Computed mean nearest-neighbour distance and surface energy of selected films with (001) faces that contain fluorine

We calculated the mean nearest-neighbour distance and surface energy of 6 films with (001) faces that contain fluorine with SevenNet-l3i5, using SevenNet 0.13.0. The results are collected in the table.

```
crystal     crystal structure    film  mean nearest-neighbour distance (Å)  surface energy (J/m²)
VF2(001)               rutile   6.6 Å                               2.0520                   1.00
MgF2(001)                Pa-3   7.4 Å                               1.9621                   0.70
PdF2(001)              rutile   6.9 Å                               2.0560                   0.47
Sr2NF(001)              Fd-3m   5.3 Å                               2.5227                   0.40
NaF(001)            rock salt   4.7 Å                               2.3444                   0.29
RbF(001)            rock salt  17.2 Å                               2.8388                   0.16
```

No crystal in the table exceeds the surface energy of VF2(001), which is 1.00 J/m², and none falls below that of RbF(001), which is 0.16 J/m². If one sorts the crystals by mean nearest-neighbour distance, the surface energy mostly moves the other way: a larger mean nearest-neighbour distance tends to come with a lower surface energy. Compare VF2(001) with MgF2(001). The mean nearest-neighbour distance of VF2(001) is larger (2.0520 Å against 1.9621 Å), while its surface energy is higher (1.00 J/m² against 0.70 J/m²), contrary to the tendency.